**Crystals of space group I-4m2 that contain nitrogen: calculated maximum zone-centre phonon frequency without LO shift, minimum optical phonon frequency and mean nearest-neighbour distance**

Listed below are 16 crystals of space group I-4m2 that contain nitrogen with their maximum zone-centre phonon frequency without LO shift, minimum optical phonon frequency and mean nearest-neighbour distance, all calculated with PET-MAD-S 1.6 using UPET.

| crystal | max. phonon at Γ, no LO shift (cm⁻¹) | min. optical phonon at Γ (cm⁻¹) | mean nearest-neighbour distance (Å) |
|---|---|---|---|
| Ti4CN2 | 642.1 | 232.9 | 2.0819 |
| TiMoN | 708.1 | 197.4 | 2.0498 |
| ZrBN2Cl | 1695.9 | 160.7 | 1.7968 |
| SnBN2Cl | 1592.2 | 152.4 | 1.7863 |
| HfBN2Cl | 1707.0 | 150.6 | 1.7880 |
| TiBN2Cl | 1586.0 | 119.6 | 1.7505 |
| Ga2InB2N5 | 1010.7 | 92.4 | 1.7829 |
| GaIn2As2N | 422.1 | 60.9 | 2.3428 |
| AlIn2Sb2N | 379.9 | 45.5 | 2.4543 |
| Hf2TiNbN4 | 545.9 | -38.5 | 2.1981 |
| AlIn2SbN2 | 654.3 | -65.0 | 2.2131 |
| TiSeSN2 | 610.7 | -184.2 | 2.0841 |
| Y2GaInN4 | 599.2 | -208.6 | 2.1828 |
| YGa2InN4 | 642.4 | -264.0 | 2.0697 |
| ZrTiW2N4 | 542.7 | -270.4 | 2.1437 |
| LaSc2AlN4 | 632.5 | -303.7 | 2.1715 |

Crystals with a higher maximum zone-centre phonon frequency without LO shift tend to have a smaller mean nearest-neighbour distance. AlIn2SbN2 and TiSeSN2 are one exception to this tendency: AlIn2SbN2 has the higher maximum zone-centre phonon frequency without LO shift (654.3 cm⁻¹ against 610.7 cm⁻¹), yet its mean nearest-neighbour distance is larger (2.2131 Å against 2.0841 Å).

The phonon frequencies are tabulated with imaginary values written as negative numbers. A structure with an imaginary frequency is not stable in this form.